# The lattice parameter c and formation energy of crystals of space group R-3c that contain tin

For 7 crystals of space group R-3c that contain tin, the table gives the lattice parameter c and formation energy as calculated with r2SCAN. The calculations were run in the unnamed plane-wave code. The mean atomic mass in the table is not a result of the calculations. It follows directly from the chemical formula.

<table>
<tr><th>crystal</th><th>mean atomic mass (u)</th><th>c (Å)</th><th>formation energy (eV/atom)</th></tr>
<tr><td>SrSnO3</td><td>51</td><td>13.900</td><td>-2.48</td></tr>
<tr><td>CuAg2Sn3</td><td>106</td><td>16.131</td><td>0.10</td></tr>
<tr><td>Cu2AgSn3</td><td>99</td><td>15.574</td><td>0.07</td></tr>
<tr><td>CuAu2Sn3</td><td>136</td><td>16.106</td><td>-0.08</td></tr>
<tr><td>CuPd2Sn3</td><td>105</td><td>16.120</td><td>-0.32</td></tr>
<tr><td>BaSnO3</td><td>61</td><td>14.311</td><td>-2.46</td></tr>
<tr><td>Ni2CuSn3</td><td>90</td><td>15.107</td><td>-0.14</td></tr>
</table>

The two ends of the lattice parameter c column are CuAg2Sn3, whose value of 16.131 Å is the largest, and SrSnO3, whose value of 13.900 Å is the smallest. The lattice parameter c mostly follows the mean atomic mass, so that a higher mean atomic mass tends to come with a larger lattice parameter c. This does not hold for CuAu2Sn3 and CuAg2Sn3. Although CuAu2Sn3 has the higher mean atomic mass of the two (136 u against 106 u), its lattice parameter c is smaller, at 16.106 Å against 16.131 Å.